Mean nearest-neighbour distance and effective hole mass in a set of sheets that contain zinc

We calculated the mean nearest-neighbour distance and effective hole mass of 8 sheets that contain zinc with PBE+D3(BJ), using VASP 6.6.1. The table shows the results.

\begin{tabular}{lrrr}
\hline
crystal & form & mean nearest-neighbour distance (Å) & hole mass (mₑ) \\
\hline
ZnSnSe2 & single layer & 2.57 & 0.2 \\
ZnSn3O4 & single layer & 2.11 & 4.3 \\
ZnSn5O6 & 2 layers & 2.16 & 1.6 \\
ZnSnTe2 & single layer & 2.71 & 0.2 \\
MgZnCl4 & 2 layers & 2.48 & 1.1 \\
MgZnBr4 & 2 layers & 2.64 & 0.9 \\
Zn2PI & 4 layers & 2.40 & 0.2 \\
ZnSn7O8 & 2 layers & 2.17 & 1.9 \\
\hline
\end{tabular}

The mean nearest-neighbour distance ranges from 2.11 Å for ZnSn3O4 to 2.71 Å for ZnSnTe2. As a tendency, the mean nearest-neighbour distance decreases as the effective hole mass increases, so crystals with a larger effective hole mass mostly show a smaller mean nearest-neighbour distance. Compared with Zn2PI, MgZnBr4 has a larger effective hole mass (0.9 mₑ against 0.2 mₑ) but a larger mean nearest-neighbour distance (2.64 Å against 2.40 Å), which runs against the trend.